Density of states near the Fermi level and maximum atomic spin moment across sheets that contain vanadium

We calculate the density of states near the Fermi level and maximum atomic spin moment of 6 sheets that contain vanadium with PBE in GPAW and collect the values in the table below. We take the crystal structures from an earlier relaxation with PBE+D3(BJ).

| crystal | form | DOS within 0.2 eV of the Fermi level (states/eV per atom) | max. spin moment of an atom (μB) |
|---|---|---|---|
| VSe2 | 2 layers | 0.71 | 0.31 |
| VSbSe4 | 2 layers | 0.52 | 0.72 |
| VSnSe3S | single layer | 0.46 | 0.91 |
| VSn2S6 | single layer | 0.37 | 0.98 |
| HfVSe4 | single layer | 0.43 | 1.20 |
| VMn3O8 | single layer | 0.28 | 2.84 |

Of all entries, VSe2 reaches the highest density of states near the Fermi level (0.71 states/eV per atom), while VMn3O8 stays at the lowest (0.28 states/eV per atom). In most pairs of crystals, the one with the larger maximum atomic spin moment has the lower density of states near the Fermi level. Compare HfVSe4 with VSn2S6: HfVSe4 has the larger maximum atomic spin moment (1.20 μB versus 0.98 μB) but the higher density of states near the Fermi level (0.43 states/eV per atom versus 0.37 states/eV per atom).